The maximum atomic spin moment, formation energy and c-axis Drude plasma energy of crystals that contain cobalt from calculation

The maximum atomic spin moment, formation energy and c-axis Drude plasma energy reported here for 9 crystals that contain cobalt are calculated values. I obtained them with PBE, as implemented in VASP, and list them in the table.

```
crystal,structure,max. spin moment of an atom (μB),formation energy (eV/atom),c-axis Drude plasma energy (eV)
AlCo,NiAs type,0.7,-0.27,7.0
AlFe2Co3,P-3m1,2.8,-0.26,4.6
Al2CoNi,R3m,1.3,-0.10,5.1
Fe2CoNi,P-6m2,2.4,0.06,5.0
Co2NiIr,P3m1,1.8,0.06,3.7
Co3Cu,R-3m,1.7,0.07,5.6
Co2NiCu,R-3m,1.7,0.07,5.6
InCo2Cu,P3m1,1.8,0.37,5.3
Co3Cu2,P-3m1,1.7,0.56,4.8
```

Crystals with a higher c-axis Drude plasma energy tend to have a smaller maximum atomic spin moment, although the trend is not strict. This does not hold for InCo2Cu and Co3Cu2. Although InCo2Cu has the higher c-axis Drude plasma energy (5.3 eV against 4.8 eV), its maximum atomic spin moment (1.8 μB) is larger than that of Co3Cu2 (1.7 μB). With c-axis Drude plasma energies of 5.1 eV and 5.0 eV, Al2CoNi and Fe2CoNi are almost alike in this respect. Their maximum atomic spin moments, however, are distinctly different: 1.3 μB and 2.4 μB. The calculated c-axis Drude plasma energy is lowest for Co2NiIr, with 3.7 eV, and highest for AlCo, with 7.0 eV.